For each of 7 crystals of space group R-3m, the basal-plane Drude plasma energy, lattice parameter a and density were calculated with r2SCAN, using VASP, and are entered in the table.

```
crystal  basal-plane Drude plasma energy (eV)   a (Å)  density (g/cm³)
Y2Si                                     2.58  4.1232            3.778
Ba2N                                     2.58  4.0107            4.507
Y2B                                      2.89  3.8205            3.926
Y2C                                      2.56  3.6203            4.537
Ca2N                                     3.37  3.6013            2.162
Li                                       6.80  3.0799            0.562
PtIr                                     8.27  2.7636           21.736
```

- Range of basal-plane Drude plasma energy: from 2.56 eV for Y2C up to 8.27 eV for PtIr.
- The basal-plane Drude plasma energy broadly runs against the lattice parameter a: a larger lattice parameter a usually comes with a lower basal-plane Drude plasma energy.
- The trend fails for Y2Si and Y2C. Although the lattice parameter a of Y2Si is larger (4.1232 Å, against 3.6203 Å), its basal-plane Drude plasma energy is higher, at 2.58 eV against 2.56 eV.
- The 3 crystals that contain yttrium have a mean basal-plane Drude plasma energy of 2.68 eV, the others one of 5.25 eV.